### Density, formation energy and density of states near the Fermi level across a set of crystals of space group C2/m

For this report, 7 crystals of space group C2/m were studied. Their density, formation energy and density of states near the Fermi level, as calculated with PBE in VASP, are shown in the table. The mean atomic mass is included for comparison. It is found from the formula rather than from the calculations.

```
crystal    density (g/cm³)  formation energy (eV/atom)  mean atomic mass (u)  DOS within 0.2 eV of the Fermi level (states/eV per atom)
In3Sn2                6.96                       0.021                   116                                                       0.49
Cd4SeS3               6.01                      −0.488                    78                                                       0.06
TaMoAs3               9.09                      −0.324                   100                                                       0.43
AlCu5                 7.67                      −0.091                    57                                                       0.29
Pb2BiAsS6             5.89                      −0.107                    89                                                       0.57
TaWSi4                9.30                      −0.374                    80                                                       0.24
In4TeSeO4             6.15                      −1.051                    73                                                       0.23
```

- The density of states near the Fermi level ranges from 0.06 states/eV per atom for Cd4SeS3 up to 0.57 states/eV per atom for Pb2BiAsS6.
- On the whole, the formation energy tends to be higher where the density of states near the Fermi level is higher.
- An exception is TaMoAs3: its density of states near the Fermi level is higher than that of AlCu5 (0.43 states/eV per atom against 0.29 states/eV per atom), yet its formation energy is lower (−0.324 eV/atom against −0.091 eV/atom).

The volumes from PBE are usually slightly above the measured ones, so the calculated densities are slightly below them.